Results for crystals that contain strontium: volume per atom, maximum zone-centre phonon frequency without LO shift, minimum optical phonon frequency and formation energy

Below are volume per atom, maximum zone-centre phonon frequency without LO shift, minimum optical phonon frequency and formation energy for 11 crystals that contain strontium. All numbers come from our own MACE-MPA-0 calculations in MACE 0.3.16.

| crystal | volume per atom (Å³) | max. phonon at Γ, no LO shift (cm⁻¹) | min. optical phonon at Γ (cm⁻¹) | formation energy (eV/atom) |
|---|---|---|---|---|
| SrAl2SnO6 (R3) | 11.130 | 703 | 136.92 | -2.65 |
| SrCaTa2O6 (I-42m) | 12.990 | 676 | -88.59 | -2.99 |
| Sr3ZrTi2O9 (P4/mmm) | 13.156 | 801 | -212.52 | -3.29 |
| BaSrTiSnO6 (F-43m) | 13.380 | 742 | -65.71 | -2.79 |
| Sr2ZrRuO6 (P4/mmm) | 13.784 | 713 | -79.23 | -2.62 |
| Sr2ZrSnO6 (C2/m) | 14.037 | 716 | 74.78 | -2.91 |
| BaSrZr2O6 (Imm2) | 14.919 | 741 | -35.55 | -3.38 |
| BaSrO4 (Cmmm) | 16.234 | 915 | -35.14 | -2.02 |
| Sr2TlAgO4 (P4/mmm) | 19.710 | 670 | -119.98 | -1.55 |
| SrCuBiS3 (Cmcm) | 23.429 | 280 | 25.05 | -0.90 |
| Sr2ZnPd2 (C2/c) | 24.704 | 158 | 59.90 | -0.61 |

The volume per atom and the formation energy tend to rise together here: a larger volume per atom usually comes with a higher formation energy. BaSrZr2O6 and SrAl2SnO6 do not fit the tendency. With the larger volume per atom (14.919 Å³ against 11.130 Å³), BaSrZr2O6 still has the lower formation energy (-3.38 eV/atom against -2.65 eV/atom). Sr2ZnPd2 has the highest formation energy in the table, at -0.61 eV/atom, and BaSrZr2O6 the lowest, at -3.38 eV/atom. Any negative frequency in this table marks an imaginary mode, and an imaginary mode tells us the structure is not stable in this form.